Below are 13 films with (001) faces that contain oxygen. For each one the table gives the electron affinity, ionisation energy and minimum direct gap, as calculated with LDA in VASP. Structure relaxation was done separately, with r2SCAN, ahead of the calculations reported here.

```json
[
  {"crystal": "Y2HfO5(001)", "crystal structure": "Cmcm", "film": "16.1 Å", "electron affinity (eV)": 1.57, "ionisation energy (eV)": 4.71, "minimum direct gap (eV)": 3.27},
  {"crystal": "GeO2(001)", "crystal structure": "P4_12_12", "film": "7.2 Å", "electron affinity (eV)": 6.06, "ionisation energy (eV)": 8.23, "minimum direct gap (eV)": 2.17},
  {"crystal": "BaWO4(001)", "crystal structure": "I4_1/a", "film": "6.3 Å", "electron affinity (eV)": 2.55, "ionisation energy (eV)": 7.06, "minimum direct gap (eV)": 4.51},
  {"crystal": "TaInO4(001)", "crystal structure": "P2/c", "film": "10.4 Å", "electron affinity (eV)": 4.38, "ionisation energy (eV)": 7.06, "minimum direct gap (eV)": 2.69},
  {"crystal": "AuO(001)", "crystal structure": "C2/c", "film": "5.1 Å", "electron affinity (eV)": 6.32, "ionisation energy (eV)": 6.50, "minimum direct gap (eV)": 0.26},
  {"crystal": "CsReO4(001)", "crystal structure": "I4_1/amd", "film": "11.0 Å", "electron affinity (eV)": 3.54, "ionisation energy (eV)": 7.68, "minimum direct gap (eV)": 4.17},
  {"crystal": "NaBrO3(001)", "crystal structure": "P2_13", "film": "13.3 Å", "electron affinity (eV)": 2.65, "ionisation energy (eV)": 7.08, "minimum direct gap (eV)": 4.44},
  {"crystal": "Ge2SnO6(001)", "crystal structure": "C2/c", "film": "10.6 Å", "electron affinity (eV)": 6.31, "ionisation energy (eV)": 7.50, "minimum direct gap (eV)": 1.29},
  {"crystal": "ThGeO4(001)", "crystal structure": "I4_1/a", "film": "14.3 Å", "electron affinity (eV)": 3.29, "ionisation energy (eV)": 7.07, "minimum direct gap (eV)": 3.78},
  {"crystal": "TiO2(001)", "crystal structure": "C2/m", "film": "12.5 Å", "electron affinity (eV)": 4.83, "ionisation energy (eV)": 7.24, "minimum direct gap (eV)": 2.74},
  {"crystal": "Hf2N2O(001)", "crystal structure": "C2/c", "film": "7.2 Å", "electron affinity (eV)": 4.39, "ionisation energy (eV)": 7.35, "minimum direct gap (eV)": 2.99},
  {"crystal": "Al4GeO8(001)", "crystal structure": "C2/m", "film": "7.6 Å", "electron affinity (eV)": 5.00, "ionisation energy (eV)": 6.88, "minimum direct gap (eV)": 1.89},
  {"crystal": "BiPO4(001)", "crystal structure": "Cmcm", "film": "14.4 Å", "electron affinity (eV)": 3.76, "ionisation energy (eV)": 7.49, "minimum direct gap (eV)": 3.76}
]
```

Crystals with a larger minimum direct gap tend to have a smaller electron affinity, though there are exceptions. Exceptions exist. For CsReO4(001), the minimum direct gap is 4.17 eV and the electron affinity 3.54 eV, for Y2HfO5(001) they are 3.27 eV and 1.57 eV, so the minimum direct gap of CsReO4(001) is larger while its electron affinity is larger.